Calculations with SevenNet-0+D3(BJ) in SevenNet gave the density and volume per atom of 11 crystals of space group Cm, which are listed in the table.

| crystal | density (g/cm³) | volume per atom (Å³) |
|---|---|---|
| In2Te3 | 5.8 | 34.935 |
| MnCdTe2 | 5.4 | 32.392 |
| BiSb3Te3S3 | 6.3 | 27.931 |
| Sc2Sb2Te3Se3 | 5.8 | 27.474 |
| Sb4TeSe4O | 5.9 | 26.739 |
| Ga3In3Se4S2 | 5.0 | 26.056 |
| Mg2ZnCdSeS3 | 3.6 | 23.081 |
| W4Te3Se5 | 9.5 | 22.096 |
| Sc2SiGeO7 | 3.8 | 12.105 |
| ScAlIn2O6 | 5.5 | 11.992 |
| HfSi2GeSn2N8 | 7.0 | 11.051 |

The density was highest for W4Te3Se5 and lowest for Mg2ZnCdSeS3, with values of 9.5 g/cm³ and 3.6 g/cm³. The table showed no evident trend linking the density to the volume per atom. Density was obtained as the mean atomic mass divided by the volume per atom. With the mass in u and the volume in Å³, the quotient was multiplied by 1.6605 to give g/cm³. MnCdTe2 and ScAlIn2O6 showed that a similar density (5.4 g/cm³ against 5.5 g/cm³) need not mean a similar volume per atom: they had 32.392 Å³ and 11.992 Å³.

Whether every crystal in this data set can be made was not shown by these calculations. Some are known only on paper.